Computed values of Drude plasma energy, density and product of resistivity and mean free path, elemental crystals

Listed below are the Drude plasma energy, density and product of resistivity and mean free path of 8 elemental crystals, as calculated with PBE in VASP.

| crystal | structure | Drude plasma energy (eV) | density (g/cm³) | resistivity × mean free path (×10⁻¹⁶ Ω m²) |
|---|---|---|---|---|
| K | fcc | 4.2 | 0.9 | 22.367 |
| Tl | hcp | 7.1 | 10.8 | 11.673 |
| Mg | Cmcm | 7.7 | 1.8 | 9.698 |
| Li | Cmcm | 6.5 | 0.6 | 9.665 |
| Ag | fcc | 9.0 | 10.0 | 8.669 |
| Ru | hcp | 8.6 | 12.2 | 4.700 |
| Rh | hcp | 8.1 | 12.1 | 3.757 |
| Fe | fcc | 7.7 | 8.8 | 3.632 |

On the whole, a higher density tends to come with a higher Drude plasma energy. Rh and Ag go against this tendency. With a density of 12.1 g/cm³, Rh is above Ag (10.0 g/cm³), while the Drude plasma energy of Rh, 8.1 eV, is lower than that of Ag, 9.0 eV. Ru has the highest density of all entries (12.2 g/cm³), while Li has the lowest (0.6 g/cm³).

With PBE, calculated volumes usually come out slightly too large, so the densities are slightly too low.